## Results for crystals of 5 elements: formation energy, minimum direct gap and effective hole mass

This table holds calculated formation energy, minimum direct gap and effective hole mass for 19 crystals of 5 elements. The method was r2SCAN, run in VASP 6.6.1. Unlike the other columns, the mean atomic mass is fixed by the formula. It was not calculated.

| crystal | mean atomic mass (u) | formation energy (eV/atom) | minimum direct gap (eV) | hole mass (mₑ) |
|---|---|---|---|---|
| HfSi2Ge4SnO16 (Cm) | 37.5 | -2.30 | 2.897 | 1.46 |
| MgZrCdGeO6 (R3) | 39.7 | -2.52 | 3.762 | 1.95 |
| LaTiAlPbO6 (F-43m) | 51.7 | -3.11 | 3.083 | 0.93 |
| LaLuScAlO6 (R3) | 48.2 | -3.57 | 4.419 | 1.44 |
| BaSrZrTiO6 (Pmmm) | 46.0 | -3.53 | 2.845 | 1.39 |
| YSc8Ga2InN12 (C2/m) | 36.3 | -1.61 | 0.916 | 0.40 |
| MgHfCdGeO6 (R3) | 48.4 | -2.57 | 3.711 | 2.01 |
| Ga4Cu2AsPSe4 (C222) | 69.0 | -0.54 | 0.365 | 0.18 |
| MgZnCd3Te4Se (C222) | 101.6 | -0.69 | 1.445 | 0.27 |
| NaGaHg2Se3S (Cm) | 95.4 | -0.63 | 0.733 | 0.29 |
| BaSrCa2Sb2O (I4mm) | 80.7 | -1.90 | 0.984 | 0.26 |
| NaLaZrHfO6 (I-4) | 52.8 | -3.55 | 4.423 | 1.22 |
| LiLaZrHfO6 (I-4) | 51.2 | -3.51 | 4.340 | 1.16 |
| Ba4Y2ScSbSe10 (Cm) | 93.5 | -1.98 | 1.492 | 2.40 |
| Ba4Y2ScInSe10 (Cm) | 93.1 | -2.08 | 1.893 | 0.52 |
| LaLuCu2Te2O2 (P4mm) | 91.0 | -2.02 | 1.643 | 0.43 |
| Lu2Sc2Ga2InN7 (Imm2) | 56.6 | -1.21 | 1.510 | 0.45 |
| Al2GaInSbAs3 (P1) | 73.1 | -0.43 | 0.800 | 0.17 |
| MgZn2CdTe2Se2 (Cmm2) | 85.1 | -0.80 | 1.440 | 0.31 |

Crystals with a larger minimum direct gap mostly have a lower formation energy. MgZrCdGeO6 is an exception. Its minimum direct gap is larger than that of BaSrZrTiO6, 3.762 eV against 2.845 eV. Yet its formation energy is higher, -2.52 eV/atom against -3.53 eV/atom. The tendency fails for MgZnCd3Te4Se and YSc8Ga2InN12 too. With 1.445 eV against 0.916 eV, MgZnCd3Te4Se has the larger minimum direct gap. Its formation energy, -0.69 eV/atom, is higher than the -1.61 eV/atom found for YSc8Ga2InN12. The minimum direct gap ranges from 0.365 eV for Ga4Cu2AsPSe4 to 4.423 eV for NaLaZrHfO6.